## Films with (010) faces and their band gap and electron affinity

For 12 films with (010) faces, the table gives band gap and electron affinity. The values come from PW91 calculations run in VASP. The calculations start from structures already relaxed with PBE.

```
crystal          crystal structure    film  band gap (eV)  electron affinity (eV)
Mg2ZnSi3N6(010)                 Cm   9.2 Å           1.38                    3.45
MgHf2O5(010)                  Cmcm  10.3 Å           3.55                    3.60
GeSe2(010)                    Fdd2  10.1 Å           1.04                    4.83
Ga3AlAs4(010)                   Cm  10.2 Å           0.84                    4.23
Ba2LaNbO6(010)                C2/m   6.1 Å           2.20                    2.43
Ta2O5(010)                    Cmmm   6.6 Å           1.91                    3.78
Al3SbAs2(010)                 Imm2  18.8 Å           0.62                    4.28
CuBiTeSe(010)               Pmc2_1  13.1 Å           0.16                    4.54
TaNO(010)                   P2_1/c  10.1 Å           0.67                    2.63
ZnAs(010)                     Pbca  11.0 Å           0.76                    4.03
Ag2O3(010)                    Fdd2   9.7 Å           0.19                    6.50
Pb3TeSe2(010)                 C2/m  20.2 Å           0.39                    4.31
```

Band gap ranges from 0.16 eV for CuBiTeSe(010) up to 3.55 eV for MgHf2O5(010). On the whole, band gap runs against electron affinity: where the electron affinity is larger, the band gap tends to be smaller. The trend does not hold for GeSe2(010) and Al3SbAs2(010). Although the electron affinity of GeSe2(010) is larger (4.83 eV versus 4.28 eV), its band gap is larger (1.04 eV versus 0.62 eV). Averaged over the 5 crystals that contain oxygen, the band gap is 1.70 eV. The remaining crystals average 0.74 eV.